Computed ionisation energy and surface energy for a set of films with (11-20) faces that contain carbon

For 8 films with (11-20) faces that contain carbon, the ionisation energy and surface energy listed here were calculated with PBEsol, using Quantum ESPRESSO.

| crystal | crystal structure | film | ionisation energy (eV) | surface energy (J/m²) |
|---|---|---|---|---|
| Si3SnC4(11-20) | P3m1 | 6.4 Å | 5.3 | 2.197 |
| ScAlTeC(11-20) | R3m | 3.8 Å | 5.1 | 0.249 |
| SiSnC2(11-20) | R3m | 6.6 Å | 5.1 | 2.034 |
| Si2C(11-20) | P3m1 | 6.4 Å | 5.0 | 1.490 |
| Si7C(11-20) | P3m1 | 9.1 Å | 5.0 | 0.811 |
| In2TeC(11-20) | R3m | 5.9 Å | 4.7 | 0.650 |
| Si5GeC2(11-20) | R3m | 6.5 Å | 4.6 | 0.937 |
| VAlC2(11-20) | P6_3mc | 4.9 Å | 4.6 | 2.289 |

The surface energy ranges from 0.249 J/m² for ScAlTeC(11-20) to 2.289 J/m² for VAlC2(11-20). Across these crystals, the surface energy does not follow the ionisation energy in any evident way.